### Crystals of three elements and their mean nearest-neighbour distance, density and density of states near the Fermi level

For this table we took 11 crystals of three elements and ran r2SCAN+rVV10 calculations in the unnamed code to get their mean nearest-neighbour distance, density and density of states near the Fermi level. We did not compute the mean atomic mass. We just read it off the chemical formula.

```
crystal   structure  mean nearest-neighbour distance (Å)  density (g/cm³)  mean atomic mass (u)  DOS within 0.2 eV of the Fermi level (states/eV per atom)
InAgAu2       I-4m2                                 2.89           14.218                154.16                                                       0.28
Ir4SiGe3         Cm                                 2.43           13.369                126.86                                                       0.26
ZnNiCu2      P4/mmm                                 2.50            9.175                 62.79                                                       0.26
FeCo3Ge        Cmcm                                 2.44            8.938                 61.05                                                       0.53
TiRuGe        P-62m                                 2.52            8.281                 73.86                                                       0.56
NiAgO2         R-3m                                 1.98            7.374                 49.64                                                       0.41
Ni2SiGe      P2_1/m                                 2.29            7.245                 54.53                                                       0.28
TiNbSi        P-62m                                 2.57            5.936                 56.29                                                       0.74
Sc3CuO        Pm-3m                                 2.33            4.448                 42.88                                                       0.96
Si4GeC3         R3m                                 1.95            3.438                 27.63                                                       0.20
ScBP2         P-3m1                                 2.25            3.252                 29.43                                                       0.24
```

As a tendency rather than a strict rule, the crystals with the larger mean nearest-neighbour distances also had the higher mean atomic masses. Take TiNbSi and Ir4SiGe3. TiNbSi had a larger mean nearest-neighbour distance (2.57 Å vs. 2.43 Å) but a lower mean atomic mass (56.29 u vs. 126.86 u), which went against the trend. The mean nearest-neighbour distance alone did not settle the mean atomic mass. Ir4SiGe3 at 2.43 Å and FeCo3Ge at 2.44 Å were close in mean nearest-neighbour distance, yet their mean atomic masses were 126.86 u and 61.05 u.